# Results for crystals that contain iron: density of states near the Fermi level, net spin moment per atom and degree of spin polarisation near the Fermi level

For 10 crystals that contain iron, the density of states near the Fermi level, net spin moment per atom and degree of spin polarisation near the Fermi level were calculated with r2SCAN, using the unnamed plane-wave code. The results are collected in the following table. Relaxation of the crystal structures had been carried out earlier, with PBE. The mean atomic mass was not a result of the calculations. It followed directly from the formula.

| crystal | mean atomic mass (u) | DOS within 0.2 eV of the Fermi level (states/eV per atom) | net moment per atom (μB) | degree of spin polarisation (%) |
|---|---|---|---|---|
| Fe3CoNiPt (Amm2) | 80.0 | 0.874 | 1.93 | 68.0 |
| Fe4Pd3 (R-3m) | 77.5 | 0.833 | 1.85 | 67.4 |
| FeCo (R-3m) | 57.4 | 0.782 | 2.30 | 66.6 |
| Fe3Co2Ni (P4/mmm) | 57.3 | 0.807 | 2.27 | 66.4 |
| Fe2NiPt (C2/m) | 91.4 | 0.803 | 1.75 | 61.3 |
| FeCoB2 (P2_1/m) | 34.1 | 0.471 | 0.31 | 54.0 |
| MnFe2Pt (Pmm2) | 90.4 | 0.633 | 2.50 | 53.7 |
| MnFeCo (I4mm) | 56.6 | 0.737 | 2.52 | 40.8 |
| FeGe (P2_13) | 64.2 | 0.743 | 0.91 | 37.0 |
| GaFe3 (Cu3Au type) | 59.3 | 0.417 | 1.82 | 36.4 |

The values of the degree of spin polarisation near the Fermi level spanned the range between GaFe3, with 36.4 %, and Fe3CoNiPt, with 68.0 %. As a tendency, the density of states near the Fermi level increased along with the degree of spin polarisation near the Fermi level across the table. This did not hold for FeCoB2 and FeGe. The degree of spin polarisation near the Fermi level of FeCoB2 was higher (54.0 % against 37.0 %), while its density of states near the Fermi level was lower (0.471 states/eV per atom against 0.743 states/eV per atom). The 3 crystals that contain nickel had a mean degree of spin polarisation near the Fermi level of 65.2 %, the others one of 50.8 %.